For 11 crystals that contain oxygen, density and band gap were computed at the AM05 level using SIESTA and are summarized in the table.

```
crystal	structure	density (g/cm³)	band gap (eV)
TiO	Pm-3m	4.82	0.0
LiTaO3	Cmcm	5.50	3.7
HfTi3O8	Immm	5.73	2.0
InCuO2	I-42d	6.26	0.0
ZnSnO3	R-3	6.66	1.3
Zr3HfO8	P1	6.91	3.6
BaTi2PbO6	P4/mmm	7.18	1.8
Sr2HfPbO6	I4/m	7.66	2.0
TiSnPb2O6	I4mm	8.58	2.4
W3O8	Cmmm	8.99	0.0
HfNbW2O8	P2/m	9.13	0.0
```

Among the listed crystals, density is highest for HfNbW2O8 (9.13 g/cm³) and lowest for TiO (4.82 g/cm³). No correlation between band gap and density can be identified from these values. Band gaps calculated with AM05 are typically smaller than measured values.